Calculated mean nearest-neighbour distance and maximum atomic spin moment of crystals of four elements

The 6 crystals of four elements in the table are listed with their mean nearest-neighbour distance and maximum atomic spin moment. These were obtained from calculations with PBEsol in Quantum ESPRESSO.

| crystal | mean nearest-neighbour distance (Å) | max. spin moment of an atom (μB) |
|---|---|---|
| ZrHfV2O8 (C222) | 1.94 | 0.82 |
| Mn3In2Ru3C2 (Pmmm) | 2.14 | 2.28 |
| Li3NbCu4O8 (C2/m) | 1.98 | 0.55 |
| Zr3HfCr2N6 (P-3m1) | 2.19 | 2.03 |
| Mn4Co4CN (P4/mmm) | 2.00 | 1.91 |
| Zr2HfTiS8 (Pmm2) | 2.57 | 0.20 |

No clear connection between the mean nearest-neighbour distance and the maximum atomic spin moment can be seen here.

The calculations leave open whether each of these crystals can be made. Some have so far only been described on paper.